# Calculated transverse speed of sound, Poisson's ratio and longitudinal speed of sound of crystals of space group P3m1 that contain nitrogen

For this exercise I calculated the transverse speed of sound, Poisson's ratio and longitudinal speed of sound of 10 crystals of space group P3m1 that contain nitrogen with PET-OMat-S, running UPET 0.3.1, and collected the results in the table below. Only the mean atomic mass is not a calculated result here. The formula determines it.

| crystal | transverse speed of sound (km/s) | mean atomic mass (u) | Poisson's ratio | longitudinal speed of sound (km/s) |
|---|---|---|---|---|
| Nb4CN3 | 3.872 | 53.21 | 0.3184 | 7.5 |
| TaWCN | 3.657 | 97.70 | 0.2553 | 6.4 |
| ZrHfNbN3 | 3.541 | 67.44 | 0.2951 | 6.6 |
| Al3AsPN | 3.474 | 33.47 | 0.3140 | 6.7 |
| TiTaN | 3.139 | 80.94 | 0.2995 | 5.9 |
| Ga3AsPN | 2.930 | 54.85 | 0.2772 | 5.3 |
| In3AsPN | 2.231 | 77.39 | 0.3127 | 4.3 |
| Ga3InAs2N2 | 1.983 | 62.73 | 0.3619 | 4.3 |
| TaVN2 | 1.962 | 64.98 | 0.4264 | 5.5 |
| Ta2CrMoN4 | 1.759 | 70.73 | 0.4327 | 5.1 |

Crystals with a higher longitudinal speed of sound mostly have a higher transverse speed of sound as well. Not every pair fits. The transverse speed of sound of Al3AsPN is lower than that of TaWCN (3.474 km/s against 3.657 km/s), although the longitudinal speed of sound of Al3AsPN is higher (6.7 km/s against 6.4 km/s). The same happens with TaVN2 and In3AsPN. Although the longitudinal speed of sound of TaVN2 is higher than that of In3AsPN (5.5 km/s and 4.3 km/s), the transverse speed of sound of TaVN2 is lower: 1.962 km/s compared with 2.231 km/s.